So far, 7 crystals of space group R3m that contain nitrogen have been calculated with PBE+D3 in CP2K, and their effective hole mass and mean nearest-neighbour distance are listed in the table. The column of mean atomic masses follows from each formula and needs no calculation.

```
crystal  hole mass (mₑ)  mean nearest-neighbour distance (Å)  mean atomic mass (u)
AlB3N4              0.9                                1.580                 14.43
Al6GaN7             0.8                                1.898                 23.55
ZnSiN2              0.6                                1.783                 30.37
CuCSN               0.7                                1.477                 30.41
CuSeCN              0.5                                1.519                 42.13
InAlN2              0.3                                1.982                 42.45
CuTeCN              0.3                                1.581                 54.29
```

With some exceptions, the crystals whose mean atomic mass is higher show a smaller effective hole mass. The trend does not hold for CuCSN and ZnSiN2. Although CuCSN has the higher mean atomic mass (30.41 u against 30.37 u), its effective hole mass is larger: 0.7 mₑ against 0.6 mₑ.